**Calculated longitudinal speed of sound, Debye temperature and bulk modulus of crystals that contain sulfur**

The longitudinal speed of sound, Debye temperature and bulk modulus given here for 15 crystals that contain sulfur were calculated, with PBEsol as the method and VASP as the code.

```
crystal             longitudinal speed of sound (km/s)  elastic Debye temperature (K)  bulk modulus (GPa)
BaSeS (Cc)                                         3.5                         178.46                37.7
Ce2ZrS6 (P-3m1)                                    5.0                         272.99                90.5
NbAg3TeS3 (R3m)                                    3.1                         187.67                28.3
Au2S (Pn-3m)                                       3.0                          69.82                81.8
Ge3Se2S (P-3m1)                                    5.0                         364.27                68.2
ZrSnS4 (I-4)                                       2.3                         143.59                10.6
Mg3SeS2 (Imm2)                                     5.5                         304.69                54.7
La2CdS4 (spinel)                                   4.3                         222.55                59.4
Ca2ZrSnS6 (P2_1/c)                                 5.5                         353.63                68.5
ZnSiCS (P3m1)                                      7.8                         625.43               136.8
Mg4Se3S (P3m1)                                     4.8                         256.80                50.1
Zn3CdSeS3 (P3m1)                                   4.7                         283.72                69.2
Y2Ni3S2 (R-3m)                                     5.0                         348.18                92.9
Zn4Te2SeS (P-42m)                                  4.2                         258.45                59.4
Mg2TeS (Cm)                                        4.3                         225.32                42.0
```

The Debye temperature and the longitudinal speed of sound broadly follow each other in this table: where one is higher, the other is mostly higher. An example that does not fit is Ge3Se2S, whose Debye temperature (364.27 K) is higher than that of Mg3SeS2 (304.69 K), although its longitudinal speed of sound (5.0 km/s) is lower than that of Mg3SeS2 (5.5 km/s). The highest longitudinal speed of sound belongs to ZnSiCS, at 7.8 km/s. The lowest belongs to ZrSnS4, at 2.3 km/s. Splitting the table helps here: 3 crystals contain zinc, with a mean longitudinal speed of sound of 5.6 km/s, while the other crystals average 4.3 km/s.